## Crystals of space group Cmmm compared by minimum direct gaps

This table holds minimum direct gaps for 10 crystals of space group Cmmm. The values come from r2SCAN calculations in GPAW. Mean atomic masses are taken from the formula and were not calculated.

| crystal | minimum direct gap (eV) | mean atomic mass (u) |
|---|---|---|
| ZrHfSe4 | 0.282 | 98 |
| TiSiO4 | 1.511 | 23 |
| Pb2OF2 | 2.070 | 94 |
| BiSbO4 | 2.429 | 66 |
| Sr3ZnO4 | 2.522 | 49 |
| Hf2GeSnO8 | 2.649 | 56 |
| Zr2SnPb3O9 | 3.034 | 71 |
| Lu3NbO7 | 3.055 | 66 |
| LuTaO4 | 3.238 | 70 |
| ZrHf3O8 | 4.003 | 63 |

There is no evident relation between mean atomic mass and minimum direct gap in these data. The minimum direct gap is largest for ZrHf3O8 (4.003 eV) and smallest for ZrHfSe4 (0.282 eV).